**Minimum direct gaps in a set of crystals of two elements**

What follows is a table of minimum direct gaps for 12 crystals of two elements, computed with PBEsol+D3(BJ) in GPAW 26.7.0. All calculations start from structures already relaxed with r2SCAN+D3(BJ). Unlike the other columns, the mean atomic mass follows from the formula alone.

```
crystal          minimum direct gap (eV)  mean atomic mass (u)
HCl (Cmc2_1)                        5.84                  18.2
BeBr2 (Ibam)                        5.39                  56.3
BeSe (P-3m1)                        4.03                  44.0
BiBr3 (C2/m)                        2.61                 112.2
SiSe2 (Ibam)                        1.88                  62.0
AuBr (P4_2/ncm)                     1.49                 138.4
BaS2 (Cmmm)                         1.31                  67.2
BaS2 (I4/mmm)                       1.11                  67.2
GaSe (P6_3mc)                       0.87                  74.3
Sb2Se3 (Pnma)                       0.83                  96.1
BiBr (C2/m)                         0.62                 144.4
BiCl (C2/m)                         0.47                 122.2
```

Crystals with a larger minimum direct gap mostly have a lower mean atomic mass, though not in every case. An exception shows up with BiBr3, whose minimum direct gap of 2.61 eV is larger than that of BaS2 (I4/mmm) (1.11 eV). Its mean atomic mass, 112.2 u, is nonetheless higher than the 67.2 u of BaS2 (I4/mmm). HCl has the largest minimum direct gap here (5.84 eV), and BiCl the smallest (0.47 eV).